I calculated the defect formation energy and density of states near the Fermi level of 11 point defects in crystals that contain barium with PBE in the unnamed plane-wave code. The results are in the table.

```
crystal,crystal structure,defect,defect formation energy (eV),DOS within 0.4 eV of the Fermi level (states/eV per atom)
Ba4FeNiO8,Pc,"O vacancy (site 4 of 8), cell of 27 atoms",1.25,0.2
BaSi2,CdI2 type,"Si interstitial, cell of 55 atoms",2.53,0.4
BaSrPt2Sb6,Amm2,"Pt vacancy (site 1 of 2), cell of 29 atoms",1.03,0.5
Ba3Ti2TaO9,P4/mmm,"Ti vacancy, cell of 29 atoms",9.14,0.3
BaPd2As2,I4/mmm,"As vacancy, cell of 24 atoms",0.86,0.5
Ba2NbFeO6,Amm2,"O vacancy (next to 1 Nb), cell of 29 atoms",3.56,0.2
Ba3Sr3GaBiO2,P-4m2,"Sr vacancy (12-fold site), cell of 29 atoms",0.31,0.4
Ba2Hg3Pd7O14,C2/m,"O vacancy (site 5 of 5), cell of 25 atoms",1.56,0.3
BaCaGa4P4,P-3m1,"F interstitial, cell of 31 atoms",-3.25,0.1
Ba2ZrNbO6,P4/mmm,"O vacancy (next to 1 Nb and 1 Zr), cell of 29 atoms",6.24,0.3
BaEuSi4,P-3m1,"Ba vacancy, cell of 23 atoms",2.48,0.8
```

Across these crystals, the defect formation energy says little about the density of states near the Fermi level. Of the crystals in the table, the Ti vacancy in Ba3Ti2TaO9 has the highest defect formation energy, 9.14 eV, and the F interstitial in BaCaGa4P4 the lowest defect formation energy, -3.25 eV.